## Computed maximum zone-centre phonon frequency without LO shift and minimum direct gap for a set of crystals of space group C2/m

Calculations with r2SCAN+D3(BJ) in the unnamed plane-wave code give the maximum zone-centre phonon frequency without LO shift and minimum direct gap of the 8 crystals of space group C2/m listed below.

<table>
<tr><th>crystal</th><th>max. phonon at Γ, no LO shift (cm⁻¹)</th><th>minimum direct gap (eV)</th></tr>
<tr><td>As2Te3</td><td>203.74</td><td>0.66</td></tr>
<tr><td>BiBr</td><td>150.44</td><td>0.98</td></tr>
<tr><td>GaTe</td><td>285.77</td><td>1.35</td></tr>
<tr><td>LiAsI4</td><td>252.36</td><td>1.72</td></tr>
<tr><td>GaSe</td><td>313.44</td><td>1.74</td></tr>
<tr><td>PaBr3O</td><td>579.26</td><td>2.07</td></tr>
<tr><td>GaS</td><td>376.77</td><td>2.28</td></tr>
<tr><td>CaMgH4O4</td><td>3826.52</td><td>4.87</td></tr>
</table>

The maximum zone-centre phonon frequency without LO shift and the minimum direct gap tend to rise together: a higher maximum zone-centre phonon frequency without LO shift usually comes with a larger minimum direct gap. The tendency does not hold for As2Te3 and BiBr. The maximum zone-centre phonon frequency without LO shift of As2Te3 is higher (203.74 cm⁻¹ against 150.44 cm⁻¹), but its minimum direct gap is smaller (0.66 eV against 0.98 eV). Of all entries, CaMgH4O4 shows the highest maximum zone-centre phonon frequency without LO shift and BiBr the lowest maximum zone-centre phonon frequency without LO shift.